# Maximum zone-centre phonon frequency without LO shift and density of states near the Fermi level of crystals of space group Pm-3m

The maximum zone-centre phonon frequency without LO shift and density of states near the Fermi level in this table came from PBEsol calculations run in the unnamed code, one for each of the 8 crystals of space group Pm-3m.

```
crystal,"max. phonon at Γ, no LO shift (cm⁻¹)",DOS within 0.2 eV of the Fermi level (states/eV per atom)
InNi3N,532.7,0.396
Sr3InO,220.3,0.963
Ca3InO,271.3,0.701
Co3InN,527.6,0.655
Ti4C3N,604.1,0.222
Y3InN,418.0,0.379
Ba3InO,145.5,0.925
Sc3InN,488.9,0.461
```

For maximum zone-centre phonon frequency without LO shift, the range ran from 145.5 cm⁻¹ for Ba3InO up to 604.1 cm⁻¹ for Ti4C3N. Crystals whose density of states near the Fermi level was higher usually had a maximum zone-centre phonon frequency without LO shift that was lower, with some exceptions.

An exception we marked was Co3InN. Its density of states near the Fermi level of 0.655 states/eV per atom was higher than the 0.379 states/eV per atom of Y3InN, but its maximum zone-centre phonon frequency without LO shift of 527.6 cm⁻¹ came out higher than the 418.0 cm⁻¹ of Y3InN. Going down the group in the series Ca3InO 271.3 cm⁻¹, Sr3InO 220.3 cm⁻¹, Ba3InO 145.5 cm⁻¹, the maximum zone-centre phonon frequency without LO shift fell at every step.